The formation energies of 12 crystals of space group Cmmm are tabulated below. I obtained them from calculations with PBE, carried out in CP2K. Unlike the calculated columns, the mean atomic mass needs nothing beyond the formula.

| crystal | formation energy (eV/atom) | mean atomic mass (u) |
|---|---|---|
| Ba2Br2O | −2.3296 | 90.09 |
| Zr2Hf2CN3 | −1.6737 | 74.18 |
| SiPb3O8 | −1.1257 | 64.81 |
| AlMo | −0.1305 | 61.47 |
| HfTiS4 | −1.3570 | 59.10 |
| TaNiO4 | −1.9378 | 50.61 |
| Sr4RuMoO8 | −2.3441 | 48.25 |
| ReMoO6 | −1.7748 | 47.27 |
| BaCaAl8 | −0.2077 | 39.33 |
| TiVSi2 | −0.4195 | 38.74 |
| MoSeO6 | −0.8387 | 33.86 |
| ScNbO4 | −3.0220 | 33.64 |

AlMo has the highest formation energy in the table, at −0.1305 eV/atom, and ScNbO4 the lowest formation energy, at −3.0220 eV/atom. Comparing formation energy with mean atomic mass across these crystals gives no recognisable trend. MoSeO6 and ScNbO4 have nearly the same mean atomic mass (33.86 u and 33.64 u) but clearly different formation energies (−0.8387 eV/atom and −3.0220 eV/atom). Averaged over the 7 crystals that contain oxygen, the formation energy is −1.9104 eV/atom, against −0.7577 eV/atom for the rest.